The 12 crystals of space group Amm2 that contain sulfur in the table below were calculated with Stillinger-Weber in LAMMPS, and for each we give the lattice parameter b, Poisson's ratio and lattice parameter c.

```json
[
  {"crystal": "ZnCd3SeS3", "b (Å)": 8.1853, "Poisson's ratio": 0.25, "c (Å)": 11.580},
  {"crystal": "Cd4TeSeS2", "b (Å)": 8.5634, "Poisson's ratio": 0.26, "c (Å)": 12.122},
  {"crystal": "Cd4Te2SeS", "b (Å)": 8.7386, "Poisson's ratio": 0.28, "c (Å)": 12.546},
  {"crystal": "Zn2Cd2TeSeS2", "b (Å)": 8.2549, "Poisson's ratio": 0.29, "c (Å)": 11.732},
  {"crystal": "Zn2Cd2Te2SeS", "b (Å)": 8.5214, "Poisson's ratio": 0.30, "c (Å)": 12.183},
  {"crystal": "Zn3CdSeS3", "b (Å)": 7.8662, "Poisson's ratio": 0.30, "c (Å)": 11.230},
  {"crystal": "CdHg3SeS3", "b (Å)": 8.3364, "Poisson's ratio": 0.32, "c (Å)": 11.817},
  {"crystal": "Zn4TeSeS2", "b (Å)": 8.0269, "Poisson's ratio": 0.32, "c (Å)": 11.343},
  {"crystal": "Zn4Te2SeS", "b (Å)": 8.2282, "Poisson's ratio": 0.32, "c (Å)": 11.773},
  {"crystal": "Zn4TeS3", "b (Å)": 7.9321, "Poisson's ratio": 0.32, "c (Å)": 11.208},
  {"crystal": "CdHg3TeSeS2", "b (Å)": 8.5044, "Poisson's ratio": 0.33, "c (Å)": 12.204},
  {"crystal": "Hg4TeSeS2", "b (Å)": 8.5596, "Poisson's ratio": 0.35, "c (Å)": 12.196}
]
```

In this table, the lattice parameter c shows no clear dependence on the Poisson's ratio. The 3 crystals that contain mercury have a mean Poisson's ratio of 0.33, compared with 0.29 for the rest. Replacing one element by the one below it in the same group does not shift the Poisson's ratio the same way each time, as Zn4TeSeS2 0.32, Cd4TeSeS2 0.26, Hg4TeSeS2 0.35 shows. Hg4TeSeS2 has the highest Poisson's ratio in the table, at 0.35, and ZnCd3SeS3 has the lowest Poisson's ratio, at 0.25.